**Calculated interlayer binding energy and mean nearest-neighbour distance of sheets that contain selenium**

Below are 8 sheets that contain selenium with their interlayer binding energy and mean nearest-neighbour distance, all computed with r2SCAN+D3(BJ) using VASP 6.6.1.

| crystal | form | binding energy of the two layers (J/m²) | mean nearest-neighbour distance (Å) |
|---|---|---|---|
| In2SeS | parallel, S over Se | 0.15 | 2.58 |
| Bi2TeSe2 | parallel, Se over Se | 0.18 | 2.94 |
| BiSbTeSe2 | parallel, Se over Se | 0.18 | 2.90 |
| Ga2TeSe | turned 180°, Se over Ga | 0.25 | 2.50 |
| GaSe | turned 180°, Se over a hollow | 0.25 | 2.44 |
| SnSeS | turned 180°, Se over Se | 0.28 | 2.63 |
| BiSbSe3 | turned 180°, Se over a deeper Se | 0.31 | 2.85 |
| NbTeSe | parallel, Se over a hollow | 0.44 | 2.67 |

Here the interlayer binding energy gives no clear indication of the mean nearest-neighbour distance.